Calculated data: mean nearest-neighbour distance and elastic constant C33 of 8 crystals that contain tin. Method: PBEsol. Program: ABINIT.

| crystal | structure | mean nearest-neighbour distance (Å) | C33 (GPa) |
|---|---|---|---|
| ZnSnAs2 | I-42d | 2.493 | 92.16 |
| SiSn | P-6m2 | 2.479 | 135.95 |
| ZnSnP2 | I-42d | 2.400 | 110.22 |
| SnPbO3 | R-3 | 2.114 | 14.96 |
| Si5Sn3 | P-4m2 | 2.515 | 106.66 |
| KSnP | P6_3mc | 2.811 | 46.53 |
| SnPb2SeS2 | P-3m1 | 2.936 | 81.96 |
| ZnSnSb2 | I-42d | 2.673 | 70.29 |

In this table, elastic constant C33 and mean nearest-neighbour distance show no clear relation. SiSn has the highest elastic constant C33 in the table, 135.95 GPa. SnPbO3 has the lowest elastic constant C33, 14.96 GPa. Down one group: ZnSnP2 110.22 GPa, ZnSnAs2 92.16 GPa, ZnSnSb2 70.29 GPa. The elastic constant C33 falls at each step.